The table below lists the Poisson's ratio, density of states near the Fermi level and shear modulus of 12 crystals that contain osmium, calculated with PBEsol in the unnamed plane-wave code.

```
crystal              Poisson's ratio  DOS within 0.2 eV of the Fermi level (states/eV per atom)  shear modulus (GPa)
OsSi (CsCl type)                0.30                                                        0.1               141.83
HfOs (CsCl type)                0.28                                                        0.2               124.08
TiOs (CsCl type)                0.27                                                        0.2               142.01
Ba2AlOsO6 (Fm-3m)               0.26                                                        0.3                98.09
Al2RhOs (Heusler)               0.26                                                        0.3               131.36
Ca2GaOsO6 (Fm-3m)               0.30                                                        0.3                81.41
OsB2 (P6_3/mmc)                 0.26                                                        0.3               196.23
ThOs2Ge2 (I4/mmm)               0.31                                                        0.6                79.20
MnCoOsSi (F-43m)                0.33                                                        0.6               106.90
Ba2AlOsS6 (Fm-3m)               0.32                                                        0.7                34.96
ThOs2 (cubic Laves)             0.43                                                        0.8                32.65
Ba2AlOsSe6 (Fm-3m)              0.35                                                        1.0                22.49
```

There is a clear tendency in the table. Crystals whose shear modulus is higher usually have a density of states near the Fermi level that is lower. Not every pair follows this. For OsB2 and HfOs the shear modulus is 196.23 GPa and 124.08 GPa, and the density of states near the Fermi level is 0.3 states/eV per atom and 0.2 states/eV per atom, so OsB2 has the higher shear modulus but the higher density of states near the Fermi level. The 3 crystals that contain barium have a mean shear modulus of 51.85 GPa, the others one of 115.07 GPa.